Maximum zone-centre phonon frequency without LO shift, static permittivity, band gap and minimum optical phonon frequency across crystals of space group I-4 that contain sulfur

This table covers 17 crystals of space group I-4 that contain sulfur and gives maximum zone-centre phonon frequency without LO shift, static permittivity, band gap and minimum optical phonon frequency for each. The values come from PBEsol calculations run in VASP.

```
crystal	max. phonon at Γ, no LO shift (cm⁻¹)	static relative permittivity	band gap (eV)	min. optical phonon at Γ (cm⁻¹)
ZnAlGaS4	446	8.65	2.848	105
BeSO4	1093	4.36	7.001	170
YPS4	537	13.72	1.415	84
ZrSnS4	368	10.39	1.357	59
ZnSO4	1064	4.80	4.630	100
SiGeS4	523	8.56	2.276	103
ZnAg2SiS4	486	9.33	1.583	32
InPS4	540	9.51	2.272	81
GeCS4	695	9.38	1.606	112
ZnIn2S4	325	9.83	1.532	81
GeSnS4	384	9.59	2.000	77
LiZnPS4	543	7.75	2.578	79
GaAsS4	402	9.79	1.515	80
Li2CuPS4	505	8.18	2.100	82
BPS4	673	8.36	2.218	133
AlAgSiS4	517	8.02	2.785	64
HfTiS4	412	9.14	1.625	76
```

The static permittivity of YPS4 is the highest here, at 13.72. That of BeSO4 is the lowest, at 4.36. Crystals with a higher static permittivity tend to have a smaller band gap. Exceptions exist. Take ZnAlGaS4: its static permittivity, 8.65, is higher than that of Li2CuPS4, 8.18. Yet its band gap, 2.848 eV, is larger than that of Li2CuPS4, 2.100 eV.